Table of bulk modulus, density and shear modulus for crystals of space group P3m1

The table listed the bulk modulus, density and shear modulus of 17 crystals of space group P3m1, calculated with SevenNet-l3i5 in SevenNet.

```
crystal      bulk modulus (GPa)  density (g/cm³)  shear modulus (GPa)
Hg4TeSe3                     39              7.5                   11
GaInSb2                      35              5.3                   14
InAuPdSn                     81             10.1                   15
Zn4TeSe3                     52              5.2                   18
Y2GaN3                      113              4.9                   19
AlGa4InAs6                   55              4.9                   28
WSiC2                       244              8.5                   45
HfTiSbP                     117              8.1                   46
ScZr3HfAlN2                 133              6.7                   50
ZrAlWC                      134              8.6                   56
Al2WMoN4                    206              7.0                   57
Mg4SiGeO8                   112              3.5                   60
ScAlN2                      154              3.3                   61
AlGaIn2N4                   145              5.8                   67
YScGaN3                     187              5.6                   75
HfMoN                       280             11.8                   77
TiTaVC3                     281              8.6                  162
```

The crystals with the higher shear modulus generally also had the higher bulk modulus. The tendency did not hold for Mg4SiGeO8 and WSiC2. With a higher shear modulus (60 GPa against 45 GPa), Mg4SiGeO8 nevertheless had the lower bulk modulus of the two (112 GPa against 244 GPa). Another exception was found for AlGaIn2N4 and Al2WMoN4. Although AlGaIn2N4 had the higher shear modulus, at 67 GPa compared with 57 GPa for Al2WMoN4, its bulk modulus (145 GPa) was lower than that of Al2WMoN4 (206 GPa).